Below, 16 titanium vacancies are listed together with their outward shift of the neighbours and density of states near the Fermi level. All values were obtained from calculations with r2SCAN in VASP.

| crystal | crystal structure | defect | mean outward shift of neighbours (Å) | DOS within 0.4 eV of the Fermi level (states/eV per atom) |
|---|---|---|---|---|
| TiTaSi4 | P2_1/m | Ti vacancy, cell of 23 atoms | -0.1 | 0.277 |
| Ti5Nb3Si8 | Cmmm | Ti vacancy (site 3 of 3), cell of 31 atoms | -0.1 | 0.588 |
| TiRh3 | Cu3Au type | Ti vacancy, cell of 31 atoms | 0.0 | 0.914 |
| TiB2 | P6/mmm | Ti vacancy, cell of 23 atoms | 0.0 | 0.177 |
| TiSb2 | I4/mcm | Ti vacancy, cell of 23 atoms | 0.0 | 0.442 |
| TiTaNbC3 | I4mm | Ti vacancy, cell of 29 atoms | 0.1 | 0.256 |
| Ti2NbCN2 | Amm2 | Ti vacancy (site 1 of 4), cell of 23 atoms | 0.1 | 0.321 |
| Ti8C5 | R-3m | Ti vacancy (4-fold site), cell of 25 atoms | 0.1 | 0.560 |
| HfTi3N4 | R-3m | Ti vacancy (site 1 of 2), cell of 31 atoms | 0.1 | 0.335 |
| TiNbC2 | P4/mmm | Ti vacancy, cell of 31 atoms | 0.1 | 0.252 |
| Ti2CS | P6_3/mmc | Ti vacancy, cell of 31 atoms | 0.1 | 0.324 |
| HfTiCN | P4/mmm | Ti vacancy, cell of 31 atoms | 0.1 | 0.213 |
| HfTi3C2N2 | Pmmm | Ti vacancy (next to 2 C and 4 N), cell of 31 atoms | 0.1 | 0.232 |
| ZrTiNbN3 | Imm2 | Ti vacancy, cell of 29 atoms | 0.1 | 0.376 |
| Ti3NbO8 | Cmmm | Ti vacancy (site 1 of 2), cell of 23 atoms | 0.2 | 0.461 |
| Zr3TiC4 | Pm-3m | Ti vacancy, cell of 31 atoms | 0.2 | 0.283 |

The density of states near the Fermi level ranges from 0.177 states/eV per atom for the Ti vacancy in TiB2 to 0.914 states/eV per atom for the Ti vacancy in TiRh3. The outward shift of the neighbours and the density of states near the Fermi level vary largely independently of each other in the table.